What follows is a table of 7 crystals of the CdI2 type together with their band gap, mean nearest-neighbour distance and lattice parameter c. The values are not measured but calculated, using HSE06+D3 as implemented in VASP. The mean atomic mass is listed alongside the calculated values, although it follows simply from the composition given by the formula.

| crystal | band gap (eV) | mean nearest-neighbour distance (Å) | c (Å) | mean atomic mass (u) |
|---|---|---|---|---|
| TiS2 | 0.56 | 2.40 | 5.81 | 37.33 |
| SiS2 | 2.26 | 2.29 | 5.97 | 30.74 |
| HfS2 | 1.97 | 2.53 | 6.02 | 80.87 |
| SnS2 | 2.48 | 2.56 | 6.08 | 60.94 |
| SiSe2 | 1.13 | 2.44 | 6.25 | 62.01 |
| HfSe2 | 1.15 | 2.66 | 6.33 | 112.14 |
| SnSe2 | 1.45 | 2.70 | 6.35 | 92.22 |

The mean atomic mass and the band gap of these crystals do not appear to be related in any clear way. A similar mean atomic mass does not imply a similar band gap, as SnS2 and SiSe2 show: their mean atomic masses of 60.94 u and 62.01 u nearly coincide, while their band gaps are 2.48 eV and 1.13 eV.